We consider 6 crystals that contain barium. Their band gap and effective electron mass were calculated with VASP at the rev-vdW-DF2 level and are listed below. The calculations use structures that had previously been relaxed with r2SCAN.

```
crystal	structure	band gap (eV)	electron mass (mₑ)
BaSrTi2O6	I4mm	1.81	0.6
BaHf2SnO6	P4/mmm	2.85	0.7
BaHf2PbO6	P4/mmm	3.47	0.7
BaCaHf2O6	P4/mmm	3.65	0.5
BaSrHf2O6	P4/mmm	3.68	0.5
Ba2ZrSnO6	Fm-3m	4.12	0.5
```

The largest band gap is found for Ba2ZrSnO6 and the smallest for BaSrTi2O6. The effective electron mass and the band gap tend to move in opposite directions: where the effective electron mass is larger, the band gap is usually smaller. BaHf2PbO6 and BaSrTi2O6 form an exception: with effective electron mass values of 0.7 mₑ and 0.6 mₑ, the band gap of BaHf2PbO6 (3.47 eV) is larger than that of BaSrTi2O6 (1.81 eV).

Calculations such as these say nothing about whether each crystal can be made, and some of the crystals exist only on paper.